The maximum gap near the Fermi level and distance to the site's neighbours of the 14 germanium-doped crystals in the following table are calculated values, obtained with PBEsol as implemented in the unnamed plane-wave code.

```
crystal,crystal structure,defect,max. gap near the Fermi level (eV),mean distance to neighbours (Å)
GaIn5S6,–,"Ge-doped, sheet, cell of 36 atoms",1.64,2.4600
AlGa2InAs4,P-4m2,"Ge-doped, cell of 32 atoms",0.25,2.4995
BeSe,zinc blende,"Ge-doped, cell of 54 atoms",1.20,2.2921
In2O3,R-3c,"Ge-doped, cell of 40 atoms",0.94,1.9742
TaGa2SbO8,Cmmm,"Ge-doped, cell of 48 atoms",1.50,1.9270
InB2N3,Cmc2_1,"Ge-doped, cell of 48 atoms",0.47,1.8543
Na3InP2O8,C2/m,"Ge-doped, cell of 56 atoms",3.20,1.7533
SrB2C2,I4/mcm,"Ge-doped, cell of 40 atoms",0.31,1.8219
InS,–,"Ge-doped, sheet, cell of 36 atoms",1.43,2.4910
CdTe,wurtzite,"Ge-doped, cell of 36 atoms",0.44,2.6128
Si3C5,P-43m,"Ge-doped, cell of 64 atoms",0.63,1.9214
InBiS3,–,"Ge-doped, sheet, cell of 35 atoms",0.63,2.6337
YAlO3,Pnma,"Ge-doped, cell of 40 atoms",3.63,2.0367
ZnAg2SnS4,I-42m,"Ge-doped, cell of 32 atoms",0.21,2.2636
```

No consistent pattern links the distance to the site's neighbours to the maximum gap near the Fermi level among the crystals listed. For the 4 crystals that contain sulfur, the mean distance to the site's neighbours comes to 2.4621 Å, and for the others to 2.0693 Å. Of all the crystals in the table, Ge-doped InBiS3 shows the largest distance to the site's neighbours (2.6337 Å) and Ge-doped Na3InP2O8 the smallest (1.7533 Å).